We calculated the transverse speed of sound, Young's modulus, bulk modulus and density for 10 crystals of four elements, using MACE-MPA-0 in MACE 0.3.16, and collected the results in the table that follows.

| crystal | structure | transverse speed of sound (km/s) | Young's modulus (GPa) | bulk modulus (GPa) | density (g/cm³) |
|---|---|---|---|---|---|
| TaAlW4Mo2 | P4/mmm | 2.5 | 253.3 | 287 | 14.716 |
| Pd2PtRuGe4 | Pm | 2.1 | 126.9 | 133 | 10.241 |
| TiCoPt2Si4 | Pm | 2.7 | 164.4 | 164 | 8.740 |
| ScTaPb2O6 | Amm2 | 2.5 | 133.8 | 104 | 8.553 |
| Hf2Ti3CrN6 | P-6 | 3.3 | 230.8 | 212 | 7.923 |
| Sr2Au2AsP | P-6m2 | 2.0 | 80.2 | 56 | 7.667 |
| Zr3Hf3N4O6 | Cm | 3.3 | 199.1 | 176 | 6.915 |
| CaMg5W2O12 | P-1 | 3.6 | 173.5 | 130 | 5.257 |
| InCuSeS | Pmm2 | 2.0 | 55.2 | 58 | 5.091 |
| Ga2In2SbP3 | Cmm2 | 2.5 | 74.7 | 62 | 4.690 |

If you split the table, the 3 crystals that contain oxygen come to a mean transverse speed of sound of 3.1 km/s, and the rest to 2.4 km/s. Looking across the table, a higher Young's modulus tends to come with a higher transverse speed of sound. The tendency does not hold for every pair. TaAlW4Mo2 has the higher Young's modulus (253.3 GPa against 173.5 GPa for CaMg5W2O12), yet its transverse speed of sound of 2.5 km/s is lower than that of CaMg5W2O12, at 3.6 km/s.

Whether all of these crystals can be made is not something this kind of calculation shows, and some of them exist only on paper.